### Computed minimum optical phonon frequency, mean nearest-neighbour distance and density for a set of crystals that contain potassium

Listed below are 10 crystals that contain potassium together with their minimum optical phonon frequency, mean nearest-neighbour distance and density, as calculated with LDA in VASP 6.6.1.

```
crystal           min. optical phonon at Γ (cm⁻¹)  mean nearest-neighbour distance (Å)  density (g/cm³)
CsKHI (P4mm)                                   26                                 2.92              3.2
K4CdP2 (R-3m)                                  52                                 2.85              2.4
K2Se3 (Cmc2_1)                                 60                                 2.74              3.8
RbKPb2O3 (R-3m)                              -134                                 2.38              6.3
RbKSn2O3 (R-3m)                               -95                                 2.29              4.7
K2TaNbO6 (Fm-3m)                              -30                                 2.14              6.0
RbKGe2O3 (R-3m)                                62                                 2.14              4.1
K2SiF6 (Fm-3m)                                 80                                 1.93              3.1
KCu2BN2 (I4/mmm)                             -160                                 1.83              5.1
KHF2 (I4/mcm)                                 102                                 1.52              2.7
```

The density and the minimum optical phonon frequency broadly run against each other: where the density is higher, the minimum optical phonon frequency is usually lower. Compare RbKGe2O3 with CsKHI. Although RbKGe2O3 has the higher density (4.1 g/cm³ versus 3.2 g/cm³), its minimum optical phonon frequency of 62 cm⁻¹ is higher than that of CsKHI, which is 26 cm⁻¹. The minimum optical phonon frequency spans a range from -160 cm⁻¹ for KCu2BN2 to 102 cm⁻¹ for KHF2. With LDA, the volumes are usually a little smaller than measured, and the densities correspondingly a little too high. In phonon tables of this kind, a negative frequency should be read as an imaginary one, which tells us that the structure is not stable in this form.